### Point defects in crystals that contain zinc: substitution energy and maximum gap near the Fermi level

The table lists substitution energy and maximum gap near the Fermi level for 12 point defects in crystals that contain zinc, calculated with r2SCAN in VASP.

```
crystal      crystal structure                      defect  substitution energy (eV)  max. gap near the Fermi level (eV)
Mg5Zn2O7                  C2/m  Al-doped, cell of 42 atoms                      -0.8                               3.695
ZnAl2O4                 spinel  As-doped, cell of 56 atoms                       7.5                               3.139
Zn2SiO4                  I-42d  In-doped, cell of 42 atoms                       1.9                               2.887
MgZn2Cd2S5                 R3m  Te-doped, cell of 40 atoms                       1.7                               1.960
Mg3Zn5O8                    Cm  Ga-doped, cell of 32 atoms                       0.4                               1.950
CdZnS2                    P3m1  Se-doped, cell of 36 atoms                       0.1                               1.862
Zn4BeTe2Se3               Imm2  Ga-doped, cell of 30 atoms                       1.5                               1.268
ZnO                zinc blende  Cd-doped, cell of 32 atoms                       1.2                               1.006
MgZnO2                      Pm  Sn-doped, cell of 24 atoms                       4.6                               0.938
Cu2ZnSnS4               Pmn2_1  Cd-doped, cell of 32 atoms                       0.4                               0.647
ZnAg2GeTe4                 I-4  As-doped, cell of 32 atoms                       1.0                               0.341
Cu2ZnSnSe4                 I-4  Ga-doped, cell of 32 atoms                      -0.6                               0.252
```

The values of substitution energy and maximum gap near the Fermi level in the table are not related in a clear way.

All defects are treated as neutral, with energies given for exchange of atoms with the pure elements.